# Calculated density of states near the Fermi level and change in volume per atom for point defects in crystals that contain titanium

This memo reports density of states near the Fermi level and change in volume per atom for 9 point defects in crystals that contain titanium. All values come from PBEsol calculations in the unnamed plane-wave code.

| crystal | crystal structure | defect | DOS within 0.4 eV of the Fermi level (states/eV per atom) | change in volume (%) |
|---|---|---|---|---|
| TiNiSi2 | Pmmm | 25% Ta, +1.5% biaxial strain in the (010) plane | 0.504 | 1.0 |
| Zr2HfTiSi4 | Pm | 12.5% Ta | 0.335 | -1.0 |
| TiAl3 | Cu3Au type | Si-doped, cell of 64 atoms | 0.547 | -0.3 |
| Ti2In5 | P4/mbm | Zr-doped, cell of 28 atoms | 0.658 | 1.3 |
| Ti2Cu | I4/mmm | 20% Ni | 0.736 | -1.0 |
| Zr2Ti3N5 | R-3m | 5% O | 0.377 | 0.2 |
| Ti5Se4 | I4/m | Hf-doped, cell of 27 atoms | 0.732 | 1.3 |
| Ti3In | P6_3/mmc | Sn-doped, cell of 24 atoms | 1.189 | -0.1 |
| Hf4TiC5 | R-3m | 20% B | 0.184 | 2.2 |

We see no clear trend linking the density of states near the Fermi level to the change in volume per atom in these data.